This table holds calculated net spin moments per atom for 10 crystals of three elements. The method was RPBE, and the program was SIESTA. All calculations use structures relaxed with PBEsol. The mean atomic mass is not a calculated result but follows from the formula.

| crystal | mean atomic mass (u) | net moment per atom (μB) |
|---|---|---|
| BaMnSn2 (I4/mmm) | 107.4 | 0.000 |
| YMnSi (P4/nmm) | 57.3 | 0.620 |
| Mn2SeO (P-4m2) | 51.2 | 0.000 |
| Mn2AlCu (Pmmm) | 50.1 | 1.411 |
| MnFe2Si (Heusler) | 48.7 | 0.752 |
| ZnFe2S4 (spinel) | 43.6 | 0.286 |
| Mn2SO (P-4m2) | 39.5 | 0.000 |
| NbVO4 (I-4m2) | 34.6 | 0.309 |
| RbFe2O6 (Fd-3m) | 32.6 | 0.769 |
| TiCrN2 (P-3m1) | 32.0 | 0.614 |

Knowing the net spin moment per atom of a crystal here says little about its mean atomic mass.